Values of lattice parameter a, Debye temperature and minimum optical phonon frequency obtained for crystals with the half-Heusler structure that contain silicon

The table below lists the lattice parameter a, Debye temperature and minimum optical phonon frequency of 12 crystals with the half-Heusler structure that contain silicon, as calculated with PET-OMat-S in UPET.

| crystal | a (Å) | elastic Debye temperature (K) | min. optical phonon at Γ (cm⁻¹) |
|---|---|---|---|
| NbNiSi | 5.674 | 402 | 246 |
| CoMoSi | 5.546 | 421 | 257 |
| VIrSi | 5.750 | 368 | 247 |
| NiMoSi | 5.586 | 237 | 222 |
| CoPdSi | 5.505 | 378 | 229 |
| MnAuSi | 6.008 | 214 | 192 |
| HfVSi | 6.112 | 173 | 153 |
| CoPtSi | 5.512 | 336 | 214 |
| VCoSi | 5.420 | 572 | 296 |
| CoNiSi | 5.359 | 255 | 233 |
| TaIrSi | 5.952 | 313 | 194 |
| IrMoSi | 5.855 | 326 | 235 |

Of the crystals in the table, VCoSi had the highest minimum optical phonon frequency, at 296 cm⁻¹, and HfVSi the lowest, at 153 cm⁻¹. On the whole, where the Debye temperature was higher, the minimum optical phonon frequency was higher too. This tendency did not hold for CoPtSi and CoNiSi. Although CoPtSi had the higher Debye temperature (336 K against 255 K), its minimum optical phonon frequency of 214 cm⁻¹ was lower than the 233 cm⁻¹ of CoNiSi. A mean minimum optical phonon frequency of 246 cm⁻¹ was found for the 5 crystals that contain cobalt, against 213 cm⁻¹ for the rest.